Crystals of space group R-3m that contain selenium and their formation energy and minimum direct gap

We calculate the formation energy and minimum direct gap of 15 crystals of space group R-3m that contain selenium with PBE in VASP, and the following table reports the results.

\begin{tabular}{lrr}
\hline
crystal & formation energy (eV/atom) & minimum direct gap (eV) \\
\hline
NaYSe2 & -1.72 & 2.78 \\
Mg6ZnSe7 & -1.11 & 1.39 \\
NaInSe2 & -0.80 & 1.12 \\
NaBiSe2 & -0.74 & 1.27 \\
NaSbSe2 & -0.64 & 0.94 \\
Pb5Se3S2 & -0.56 & 0.44 \\
Pb5SeS4 & -0.55 & 0.47 \\
SnPb4Se5 & -0.54 & 0.24 \\
Pb8TeSeS6 & -0.52 & 0.52 \\
ZnPb3Se4 & -0.49 & 0.26 \\
Pb2TeSe & -0.49 & 0.64 \\
TlBiSe2 & -0.45 & 0.24 \\
Pb4Te3Se & -0.45 & 0.74 \\
HgPb3Se4 & -0.43 & 0.49 \\
Ge2TeSe & -0.13 & 0.29 \\
\hline
\end{tabular}

Crystals with a larger minimum direct gap mostly have a lower formation energy. One exception concerns HgPb3Se4 and SnPb4Se5: HgPb3Se4 has the larger minimum direct gap, 0.49 eV compared with 0.24 eV, but its formation energy, −0.43 eV/atom, is higher than the −0.54 eV/atom of SnPb4Se5. For the formation energy, Ge2TeSe marks the upper end of the table at −0.13 eV/atom, and NaYSe2 marks the lower end at −1.72 eV/atom. If we separate the 4 crystals that contain sodium from the rest, their mean formation energy is −0.97 eV/atom, against −0.52 eV/atom for the remainder.